**A comparison of mean nearest-neighbour distance, density and formation energy in crystals that contain germanium**

The table below lists the mean nearest-neighbour distance, density and formation energy of 7 crystals that contain germanium, calculated with r2SCAN+rVV10 in VASP 6.6.1. The mean atomic mass requires no calculation of the kind reported here, since it is fixed by the chemical formula.

\begin{tabular}{lrrrrr}
\hline
crystal & structure & mean nearest-neighbour distance (Å) & mean atomic mass (u) & density (g/cm³) & formation energy (eV/atom) \\
\hline
GeTe & Pnma & 2.843 & 100 & 6.2 & -0.02 \\
LaNi2Ge2 & I4/mmm & 2.542 & 80 & 7.8 & -0.72 \\
MgGeO2 & P4/nmm & 2.032 & 32 & 3.6 & -1.80 \\
ScGe2BiTe5 & R3m & 2.890 & 115 & 6.3 & -0.46 \\
Si4GeSn3 & Cm & 2.483 & 68 & 4.4 & 0.15 \\
Ge2O3 & R-3 & 1.904 & 39 & 4.9 & -1.65 \\
Ge4Se3S & P-1 & 2.494 & 70 & 5.1 & -0.24 \\
\hline
\end{tabular}

Crystals with a higher mean atomic mass tend to have a larger mean nearest-neighbour distance as well, although the trend is not without exceptions. One departure from the trend concerns Ge2O3 and MgGeO2. With 39 u against 32 u, Ge2O3 has the higher mean atomic mass, but its mean nearest-neighbour distance (1.904 Å) is smaller than that of MgGeO2 (2.032 Å). With a mean nearest-neighbour distance of 2.890 Å, ScGe2BiTe5 stands at the top of the set. Ge2O3 stands at the bottom, with 1.904 Å.